**Crystals that contain sodium: calculated shear modulus, bulk modulus, linear thermal expansion coefficient at 300 K and mean nearest-neighbour distance**

Listed below are 6 crystals that contain sodium together with their shear modulus, bulk modulus, linear thermal expansion coefficient at 300 K and mean nearest-neighbour distance. These values were obtained from calculations with PET-OMAD-S performed in UPET 0.3.1.

| crystal | structure | shear modulus (GPa) | bulk modulus (GPa) | linear thermal expansion at 300 K (×10⁻⁶/K) | mean nearest-neighbour distance (Å) |
|---|---|---|---|---|---|
| Na4HF3 | Pm-3m | 29.8 | 38 | 40.1 | 2.336 |
| NaCl | rock salt | 15.3 | 25 | 36.9 | 2.805 |
| Na2Se | antifluorite | 13.9 | 23 | 31.5 | 2.937 |
| NaLiSe | P4/nmm | 20.7 | 31 | 29.1 | 2.688 |
| Na3LuY2S6 | C2/m | 26.7 | 45 | 17.2 | 2.740 |
| NaLi2Co3O6 | C2/m | 94.9 | 154 | 8.0 | 1.954 |

The shear modulus and the bulk modulus tended to rise together: where the shear modulus was higher, the bulk modulus was usually higher as well. This did not hold for Na4HF3 and Na3LuY2S6. The shear modulus of Na4HF3, 29.8 GPa, exceeded that of Na3LuY2S6, 26.7 GPa, but the bulk modulus of Na4HF3 was lower, at 38 GPa against 45 GPa. Among these crystals, Na2Se had the lowest shear modulus (13.9 GPa) and NaLi2Co3O6 the highest (94.9 GPa).